For 9 crystals of two elements, the minimum direct gaps below were calculated with LAK using VASP 6.6.1. The structures used here are those relaxed with LDA. Mean atomic masses follow from the formulas, not from the calculations.

```
crystal,structure,mean atomic mass (u),minimum direct gap (eV)
ZrO2,P2_1/c,41.07,4.381
TiO2,Pbcn,26.62,3.284
CdSe,wurtzite,95.69,1.643
CaH2,rutile,14.03,3.270
Zr3N4,Fd-3m,47.10,1.311
Ta2O5,Cm,63.13,3.885
ZrO2,Pca2_1,41.07,4.702
RbF,rock salt,52.23,6.805
BeSe,zinc blende,43.99,5.753
```

Of these crystals, RbF has the largest minimum direct gap, at 6.805 eV, and Zr3N4 the smallest minimum direct gap, at 1.311 eV. The minimum direct gap and the mean atomic mass show no clear relation in this table.